## Comparing crystals that contain chromium by volume per atom, density, effective electron mass and net spin moment per atom

Each row of the table is one of 8 crystals that contain chromium, with its volume per atom, density, effective electron mass and net spin moment per atom as obtained from r2SCAN calculations in the unnamed plane-wave code.

| crystal | volume per atom (Å³) | density (g/cm³) | electron mass (mₑ) | net moment per atom (μB) |
|---|---|---|---|---|
| Cr2CdS4 (spinel) | 19.423 | 4.21 | 0.298 | 0.857 |
| ZnCr2S4 (spinel) | 17.872 | 3.95 | 0.311 | 0.857 |
| MnCr2S4 (spinel) | 18.558 | 3.67 | 0.581 | 1.571 |
| CrBiO3 (R32) | 12.847 | 7.99 | 1.295 | 0.600 |
| Cr2GeO4F2 (Pnma) | 10.954 | 4.69 | 1.426 | 0.667 |
| Rb3Cr2Cl9 (P6_3/mmc) | 27.137 | 2.97 | 2.277 | 0.429 |
| Na3CrBr6 (P-31c) | 28.715 | 3.47 | 4.967 | 0.300 |
| Na3CrI6 (P-31c) | 36.672 | 4.00 | 6.172 | 0.300 |

The net spin moment per atom mostly runs against the effective electron mass, so that a larger effective electron mass tends to come with a smaller net spin moment per atom. One exception is MnCr2S4 compared with Cr2CdS4: its effective electron mass is larger, 0.581 mₑ against 0.298 mₑ, but its net spin moment per atom of 1.571 μB is larger than the 0.857 μB of Cr2CdS4. Taken together, the 3 crystals in the table that contain sulfur have a mean net spin moment per atom of 1.095 μB. For the other crystals, the mean is 0.459 μB.